Calculated distance to the site's neighbours, density of states near the Fermi level and change in volume per atom across point defects in crystals that contain silicon

We computed distance to the site's neighbours, density of states near the Fermi level and change in volume per atom with r2SCAN in VASP for 11 point defects in crystals that contain silicon, and the table gives the results.

| crystal | crystal structure | defect | mean distance to neighbours (Å) | DOS within 0.4 eV of the Fermi level (states/eV per atom) | change in volume (%) |
|---|---|---|---|---|---|
| ThSi2 | I4_1/amd | 10% La | 3.19 | 0.618 | 0.5 |
| Mg14SiSb | P-6m2 | 2.38% Li | 3.13 | 0.349 | -0.4 |
| Ti2WMoSi4 | Pmm2 | 12.5% Sb | 2.89 | 0.486 | 4.5 |
| Pd2SiGe | Pmn2_1 | 12.5% In | 2.76 | 0.258 | 1.1 |
| VSi2 | P6_222 | 16.7% Ge | 2.59 | 0.443 | 2.5 |
| CoNi2PtSi4 | P2_1/m | 6.25% Zn | 2.57 | 0.275 | 0.3 |
| Ni4Si3Ge | Pmm2 | 8.33% As | 2.53 | 0.332 | 1.3 |
| Si3Sn | Pmma | 12.5% Ga | 2.52 | 0.087 | -1.5 |
| BaAlSi | P-6m2 | 12.5% Ga | 2.49 | 0.476 | 0.9 |
| Si4C | I-4m2 | 6.25% Sb | 2.49 | 0.132 | 3.1 |
| SiC | Pm | O-doped, cell of 24 atoms | 2.22 | 0.085 | 4.1 |

On the whole, the distance to the site's neighbours follows the density of states near the Fermi level: a crystal with a higher density of states near the Fermi level usually has a larger distance to the site's neighbours. The tendency does not hold for BaAlSi with 12.5% Ga compared with Pd2SiGe with 12.5% In. Although the density of states near the Fermi level of BaAlSi with 12.5% Ga is higher, at 0.476 states/eV per atom against 0.258 states/eV per atom, its distance to the site's neighbours of 2.49 Å is smaller than the 2.76 Å of Pd2SiGe with 12.5% In. At one end of the distance to the site's neighbours range we find ThSi2 with 10% La with 3.19 Å, and at the other end O-doped SiC with 2.22 Å.